**Results for crystals that contain aluminium, minimum direct gaps**

Below, the minimum direct gaps of 12 crystals that contain aluminium are shown. These values were obtained from r2SCAN+D3(BJ) calculations in VASP 6.6.1. Relaxation of the structures was done beforehand, with PBEsol. The mean atomic mass is not a result of the calculations. It follows from the formula.

| crystal | mean atomic mass (u) | minimum direct gap (eV) |
|---|---|---|
| AlIn4As5 (R3m) | 86.09 | 0.454 |
| GaAlSb2 (R3m) | 85.06 | 0.698 |
| Al2SbP (R3m) | 51.67 | 0.867 |
| AlGaInAs3 (Pmm2) | 72.72 | 0.981 |
| Al2InAsP2 (Imm2) | 50.94 | 1.535 |
| Al3In2As4P (Imm2) | 64.12 | 1.594 |
| Al6As5P (Cm) | 47.29 | 2.043 |
| AlInP2 (Pmc2_1) | 50.94 | 2.097 |
| Al4C3 (R-3m) | 20.57 | 2.381 |
| Al3As2P (P3m1) | 43.63 | 2.707 |
| GaAlN2 (Cm) | 31.18 | 3.437 |
| LaAlO3 (cubic perovskite) | 42.78 | 4.150 |

A tendency is seen between minimum direct gap and mean atomic mass. Where the minimum direct gap is larger, the mean atomic mass is mostly lower. Against this tendency, the mean atomic mass of LaAlO3 (42.78 u) is higher than that of Al4C3 (20.57 u), although LaAlO3 has a larger minimum direct gap (4.150 eV against 2.381 eV). The crystals that contain indium number 5. A mean minimum direct gap of 1.332 eV is found for them, against 2.326 eV for the rest. At the top of the range in minimum direct gap stands LaAlO3, with 4.150 eV. At the bottom stands AlIn4As5, with 0.454 eV.